## Calculated ionisation energy, electron affinity and band gap of films that contain oxygen

The following table reports the ionisation energy, electron affinity and band gap of 10 films that contain oxygen. All values were computed at the PBE+D3(BJ) level with VASP. The crystal structures had previously been relaxed with PBEsol.

```
crystal         crystal structure    film  ionisation energy (eV)  electron affinity (eV)  band gap (eV)
Li2AlGaO4(010)               C2/m   5.7 Å                   6.125                    3.04          3.087
Cd2SnO4(010)                 Pbam  14.9 Å                   5.842                    5.25          0.591
SrMgO2(001)                  Pnma  10.8 Å                   5.535                    2.65          2.884
BeO(101)                 P4_2/mnm  11.6 Å                   7.192                    1.61          5.579
Ag2O(111)                   Pn-3m   8.1 Å                   5.053                    4.48          0.571
Ba2PbO4(001)               I4/mmm   6.6 Å                   3.711                    2.14          1.567
SiO2(001)                P4_12_12   5.3 Å                   7.902                    4.63          3.275
Bi2SO2(101)                I4/mmm   3.6 Å                   5.134                    3.27          1.865
CO2(0001)                  P3_121   6.1 Å                   9.201                    4.10          5.106
LaAgO2(11-20)                R-3m   7.6 Å                   4.204                    1.68          2.527
```

Of all entries, CO2(0001) shows the highest ionisation energy, 9.201 eV, and Ba2PbO4(001) the lowest, 3.711 eV. There is a tendency for the ionisation energy to increase along with the band gap: crystals with a larger band gap mostly have a higher ionisation energy. One departure from the trend involves LaAgO2(11-20) and Cd2SnO4(010): LaAgO2(11-20) has the larger band gap of the two (2.527 eV versus 0.591 eV) but the lower ionisation energy (4.204 eV versus 5.842 eV). The trend is also broken by Ba2PbO4(001) relative to Ag2O(111): despite a larger band gap (1.567 eV versus 0.571 eV), Ba2PbO4(001) shows an ionisation energy of 3.711 eV, which is lower than the 5.053 eV of Ag2O(111).